The values of band gap and lattice parameter a shown here for 8 crystals of space group R32 that contain indium come from PBEsol calculations carried out in Quantum ESPRESSO 7.5.

| crystal | band gap (eV) | a (Å) |
|---|---|---|
| SrTiIn2O6 | 1.853 | 5.679 |
| Mg5In | 0.000 | 5.488 |
| GaInO3 | 1.637 | 5.280 |
| Al3InO6 | 3.667 | 4.964 |
| GaInTe3 | 0.000 | 7.254 |
| GaInSe3 | 0.000 | 6.704 |
| YAl2InO6 | 2.337 | 5.220 |
| ScInO3 | 2.875 | 5.399 |

A larger band gap tends to go with a smaller lattice parameter a, although not in every case. One exception is SrTiIn2O6 against Mg5In: SrTiIn2O6 has the larger band gap (1.853 eV against 0.000 eV), yet its lattice parameter a is larger, at 5.679 Å compared with 5.488 Å.